**Calculated volume per atom and density of crystals that contain cadmium**

Calculated values of volume per atom and density for 16 crystals that contain cadmium follow. Method: PBE. Program: VASP. Mean atomic mass is taken from the formula, not from the calculations.

<table>
<tr><th>crystal</th><th>volume per atom (Å³)</th><th>density (g/cm³)</th><th>mean atomic mass (u)</th></tr>
<tr><td>Be3Cd (Cu3Au type)</td><td>11.6</td><td>5</td><td>35</td></tr>
<tr><td>Be2CdS (P-4m2)</td><td>17.3</td><td>4</td><td>41</td></tr>
<tr><td>BeCdS4 (I-4m2)</td><td>19.2</td><td>4</td><td>42</td></tr>
<tr><td>CdSi3 (P4/mmm)</td><td>17.3</td><td>5</td><td>49</td></tr>
<tr><td>CdF2 (P1)</td><td>16.0</td><td>5</td><td>50</td></tr>
<tr><td>Be3CdSe4 (P-43m)</td><td>20.2</td><td>5</td><td>57</td></tr>
<tr><td>Cd3O4 (R-3m)</td><td>13.7</td><td>7</td><td>57</td></tr>
<tr><td>CdS (P6/mmm)</td><td>33.6</td><td>4</td><td>72</td></tr>
<tr><td>MgCd2Se3 (P-4m2)</td><td>27.3</td><td>5</td><td>81</td></tr>
<tr><td>Ga2Cd (cubic Laves)</td><td>21.3</td><td>7</td><td>84</td></tr>
<tr><td>MgCd3Se4 (P-3m1)</td><td>23.7</td><td>6</td><td>85</td></tr>
<tr><td>Cd2HgS3 (C2)</td><td>24.1</td><td>6</td><td>87</td></tr>
<tr><td>Cd3F (Cu3Au type)</td><td>20.8</td><td>7</td><td>89</td></tr>
<tr><td>BeCd2Te3 (Cmc2_1)</td><td>30.9</td><td>6</td><td>103</td></tr>
<tr><td>CdHg3Se4 (P-4m2)</td><td>30.6</td><td>7</td><td>129</td></tr>
<tr><td>Cd3HgTe4 (P-43m)</td><td>36.4</td><td>6</td><td>131</td></tr>
</table>

A higher mean atomic mass mostly goes with a larger volume per atom in this table. Cd3F runs against this: its mean atomic mass is higher than that of CdS (89 u against 72 u), yet its volume per atom is smaller (20.8 Å³ against 33.6 Å³). Of the listed crystals, 3 contain mercury. Their mean volume per atom is 30.4 Å³, against 21.0 Å³ for the remainder.